# Formation energy, density and lattice parameter a of crystals of space group I4/mcm that contain oxygen

For 12 crystals of space group I4/mcm that contain oxygen, the table gives the formation energy, density and lattice parameter a as calculated in Quantum ESPRESSO 7.5 at the PBEsol level. Mean atomic masses need no calculation of the kind above. They are read off the chemical formula.

```
crystal,formation energy (eV/atom),density (g/cm³),mean atomic mass (u),a (Å)
MgTiO3,-2.82,3.86,24.0,5.25
YGaO3,-2.70,6.34,41.3,5.33
MgSnO3,-1.83,5.35,38.2,5.50
CaSnO3,-2.29,5.48,41.4,5.56
LaScO3,-3.58,5.95,46.4,5.65
SrSnO3,-2.32,6.39,50.9,5.66
SrTaO3,-2.97,8.13,63.3,5.66
BaPbO3,-1.79,8.33,78.5,5.99
VPb3O5,-1.52,8.75,83.6,6.70
GePb3O5,-1.28,9.47,86.0,6.90
Ba3AlO5,-2.65,5.77,57.7,7.16
Ba3GaO5,-2.35,6.15,62.4,7.17
```

The lattice parameter a ranges from 5.25 Å for MgTiO3 to 7.17 Å for Ba3GaO5. Compared pair by pair, the crystal whose lattice parameter a is larger usually has the higher mean atomic mass too. Ba3AlO5 and BaPbO3 go against this tendency. Ba3AlO5 has the larger lattice parameter a (7.16 Å against 5.99 Å), yet its mean atomic mass is lower: 57.7 u against 78.5 u. The lattice parameter a increases at every step of the series MgSnO3 5.50 Å, CaSnO3 5.56 Å, SrSnO3 5.66 Å, where only one element changes down a group.